**Table of distance to the site's neighbours and maximum gap near the Fermi level for point defects in crystals that contain tungsten**

Below are 11 point defects in crystals that contain tungsten with their distance to the site's neighbours and maximum gap near the Fermi level, each calculated with rev-vdW-DF2 using VASP 6.6.1.

| crystal | crystal structure | defect | mean distance to neighbours (Å) | max. gap near the Fermi level (eV) |
|---|---|---|---|---|
| WSeS | P-6m2 | Nb-doped, cell of 24 atoms | 2.47 | 0.8 |
| WMo3Te8 | P-6m2 | 4.17% Sb | 2.74 | 0.3 |
| WMoS4 | P-6m2 | 25% Cl | 2.57 | 0.2 |
| W4Te5S3 | Cm | 20% Sb | 2.80 | 0.4 |
| WMoSe4 | P-6m2 | As-doped, cell of 24 atoms | 2.54 | 0.6 |
| W3MoTe2Se6 | Pmm2 | I-doped, cell of 24 atoms | 2.76 | 0.6 |
| WSe2 | P6_3/mmc | Te-doped, cell of 24 atoms | 2.74 | 0.3 |
| WMoSe2S2 | Pm | 12.5% P | 2.41 | 0.4 |
| W4Te3Se5 | Cm | 10% P | 2.41 | 0.5 |
| WMoTe2Se2 | P3m1 | 12.5% As | 2.55 | 0.3 |
| WMoTe4 | P-6m2 | V-doped, cell of 24 atoms | 2.69 | 0.6 |

The maximum gap near the Fermi level does not follow the distance to the site's neighbours in any clear way here. Mean distance to the site's neighbours: 2.55 Å for the 7 crystals that contain selenium, 2.70 Å for the rest.